## Calculated minimum direct gap and volume per atom for crystals that contain gallium

The values of minimum direct gap and volume per atom shown here for 13 crystals that contain gallium come from PBE calculations carried out in ABINIT.

| crystal | structure | minimum direct gap (eV) | volume per atom (Å³) |
|---|---|---|---|
| AlGa2AsP2 | Imm2 | 1.42 | 21.78 |
| GaInN2 | Pmn2_1 | 0.35 | 13.79 |
| GaBPN | P3m1 | 0.44 | 12.03 |
| Al5GaN6 | P31m | 3.63 | 10.82 |
| ScAl2GaO6 | R3 | 4.29 | 9.82 |
| LiGaO2 | Pna2_1 | 3.24 | 11.15 |
| GaAs | wurtzite | 0.15 | 23.76 |
| GaAlN2 | Pmn2_1 | 2.76 | 11.22 |
| AlGa2InO6 | R3 | 2.59 | 10.38 |
| GaAlAs2 | P3m1 | 0.76 | 23.61 |
| AlGa5P6 | P3m1 | 1.36 | 20.90 |
| ScGaO3 | R3c | 3.69 | 10.94 |
| Cs2Ga2SO3 | R-3m | 1.91 | 22.93 |

ScAl2GaO6 has the largest minimum direct gap in the table, at 4.29 eV, while GaAs has the smallest minimum direct gap, at 0.15 eV. Crystals with a larger minimum direct gap mostly show a smaller volume per atom, with some exceptions.

This does not hold for Cs2Ga2SO3 and GaBPN. The minimum direct gap of Cs2Ga2SO3 is larger (1.91 eV against 0.44 eV), but its volume per atom of 22.93 Å³ is larger than the 12.03 Å³ of GaBPN. The same happens with AlGa2AsP2 and GaInN2: AlGa2AsP2 has the larger minimum direct gap (1.42 eV vs 0.35 eV), while its volume per atom (21.78 Å³) is larger than that of GaInN2 (13.79 Å³). Of the crystals in the table, 5 contain oxygen. Their mean minimum direct gap is 3.14 eV, while that of the others is 1.36 eV.